Net spin moment per atom outside the frozen 4f shells and volume per atom in a set of crystals of space group P6_3/mmc that contain cadmium

The following table contains calculated values: the net spin moment per atom outside the frozen 4f shells and volume per atom of 6 crystals of space group P6_3/mmc that contain cadmium, obtained with PBE in VASP 6.6.1.

| crystal | net moment per atom, without frozen 4f (μB) | volume per atom (Å³) |
|---|---|---|
| TbCdFe4 | 1.4 | 15.4 |
| PrCd2Co6Cu3 | 0.7 | 14.5 |
| HoMn9Cd2 | 0.5 | 14.8 |
| TmCr5Cd | 0.1 | 15.6 |
| Tb10Cd3Co | 0.0 | 28.1 |
| Sm10Cd3Fe | 0.0 | 29.5 |

The volume per atom of TbCdFe4, 15.4 Å³, lies close to that of TmCr5Cd, 15.6 Å³. The net spin moment per atom outside the frozen 4f shells, however, is 1.4 μB for TbCdFe4 and 0.1 μB for TmCr5Cd. In general, a larger volume per atom goes together with a smaller net spin moment per atom outside the frozen 4f shells. TbCdFe4 and PrCd2Co6Cu3 form an exception: with volume per atom values of 15.4 Å³ and 14.5 Å³, the net spin moment per atom outside the frozen 4f shells of TbCdFe4 (1.4 μB) is larger than that of PrCd2Co6Cu3 (0.7 μB).